The following table gives calculated values for 12 crystals of space group P4/nmm: the formation energy and mean nearest-neighbour distance, obtained with PET-OMat-S in UPET. Not all of these crystals are known to exist outside of calculations, and results of this kind do not decide whether they can be made.

| crystal | formation energy (eV/atom) | mean nearest-neighbour distance (Å) |
|---|---|---|
| KLiSe | -1.2249 | 2.889 |
| HfNbN | -1.1586 | 2.192 |
| KLiTe | -1.0913 | 3.100 |
| YTiGe | -0.7231 | 2.826 |
| YTiSi | -0.6767 | 2.791 |
| LaCoNiGe2 | -0.6358 | 2.549 |
| LiScCoH5 | -0.4084 | 1.721 |
| NaGdInHg | -0.3453 | 3.216 |
| NaSrInHg | -0.3143 | 3.379 |
| MgAuBi | -0.1980 | 2.893 |
| NaPbSb | -0.1710 | 3.203 |
| ScHgC2 | 0.3101 | 1.844 |

No crystal in the table has a formation energy above that of ScHgC2, which is 0.3101 eV/atom, and none has one below that of KLiSe, which is -1.2249 eV/atom. No clear connection between the mean nearest-neighbour distance and the formation energy can be read from this table.